### Calculated mean nearest-neighbour distance and effective hole mass for crystals of space group P3m1 that contain sulfur

Using GPAW with r2SCAN, we calculated the mean nearest-neighbour distance and effective hole mass of 8 crystals of space group P3m1 that contain sulfur. The table summarises these values.

| crystal | mean nearest-neighbour distance (Å) | hole mass (mₑ) |
|---|---|---|
| Zn5CdS6 | 2.3405 | 0.6 |
| CdZnS2 | 2.3827 | 0.6 |
| CuSbS2 | 2.3970 | 0.6 |
| HgPbS2 | 2.6382 | 0.7 |
| Cd2Hg2SeS3 | 2.5711 | 0.2 |
| BePb2SeS2 | 2.4876 | 0.6 |
| Mg5HgTe3S3 | 2.5813 | 0.5 |
| Li4Se3S | 2.5280 | 0.8 |

The effective hole mass ranges from 0.2 mₑ for Cd2Hg2SeS3 up to 0.8 mₑ for Li4Se3S. The effective hole mass does not follow the mean nearest-neighbour distance in any clear way across this table.